**Debye temperature, elastic constant C11, mean nearest-neighbour distance and elastic constant C44 of crystals of two elements**

For 13 crystals of two elements, I ran PBEsol calculations in the unnamed code and collected the Debye temperature, elastic constant C11, mean nearest-neighbour distance and elastic constant C44 in the table below.

```json
[
  {"crystal": "MgAg", "structure": "CsCl type", "elastic Debye temperature (K)": 288, "C11 (GPa)": 90.13, "mean nearest-neighbour distance (Å)": 2.844, "C44 (GPa)": 55.70},
  {"crystal": "Zn3Ni", "structure": "Cu3Au type", "elastic Debye temperature (K)": 346, "C11 (GPa)": 167.70, "mean nearest-neighbour distance (Å)": 2.600, "C44 (GPa)": 79.69},
  {"crystal": "Si13Sn", "structure": "R3", "elastic Debye temperature (K)": 547, "C11 (GPa)": 171.53, "mean nearest-neighbour distance (Å)": 2.362, "C44 (GPa)": 51.93},
  {"crystal": "SnN3", "structure": "R-3m", "elastic Debye temperature (K)": 432, "C11 (GPa)": 192.07, "mean nearest-neighbour distance (Å)": 1.673, "C44 (GPa)": 49.82},
  {"crystal": "LaPd5", "structure": "P6/mmm", "elastic Debye temperature (K)": 292, "C11 (GPa)": 217.82, "mean nearest-neighbour distance (Å)": 2.731, "C44 (GPa)": 54.55},
  {"crystal": "NbAu3", "structure": "P4/mmm", "elastic Debye temperature (K)": 222, "C11 (GPa)": 236.26, "mean nearest-neighbour distance (Å)": 2.863, "C44 (GPa)": 68.81},
  {"crystal": "V7Cu", "structure": "I4/mmm", "elastic Debye temperature (K)": 401, "C11 (GPa)": 274.38, "mean nearest-neighbour distance (Å)": 2.516, "C44 (GPa)": 41.57},
  {"crystal": "Pd8Mo", "structure": "I4/mmm", "elastic Debye temperature (K)": 351, "C11 (GPa)": 342.52, "mean nearest-neighbour distance (Å)": 2.686, "C44 (GPa)": 110.78},
  {"crystal": "V8Pt", "structure": "I4/mmm", "elastic Debye temperature (K)": 410, "C11 (GPa)": 342.70, "mean nearest-neighbour distance (Å)": 2.535, "C44 (GPa)": 59.77},
  {"crystal": "TiW2", "structure": "CdI2 type", "elastic Debye temperature (K)": 326, "C11 (GPa)": 354.51, "mean nearest-neighbour distance (Å)": 2.707, "C44 (GPa)": 94.72},
  {"crystal": "Ta5Mo3", "structure": "P4/mmm", "elastic Debye temperature (K)": 276, "C11 (GPa)": 376.36, "mean nearest-neighbour distance (Å)": 2.752, "C44 (GPa)": 43.94},
  {"crystal": "PtIr3", "structure": "Cu3Au type", "elastic Debye temperature (K)": 399, "C11 (GPa)": 563.72, "mean nearest-neighbour distance (Å)": 2.723, "C44 (GPa)": 224.04},
  {"crystal": "TiIr7", "structure": "Fm-3m", "elastic Debye temperature (K)": 460, "C11 (GPa)": 586.07, "mean nearest-neighbour distance (Å)": 2.709, "C44 (GPa)": 286.18}
]
```

There is a tendency for the mean nearest-neighbour distance to be smaller where the Debye temperature is higher. The trend breaks for TiIr7 and Zn3Ni. Although TiIr7 has the higher Debye temperature of the two (460 K and 346 K), its mean nearest-neighbour distance is larger, at 2.709 Å against 2.600 Å. SnN3 sits at the low end with a mean nearest-neighbour distance of 1.673 Å, and NbAu3 at the high end with 2.863 Å.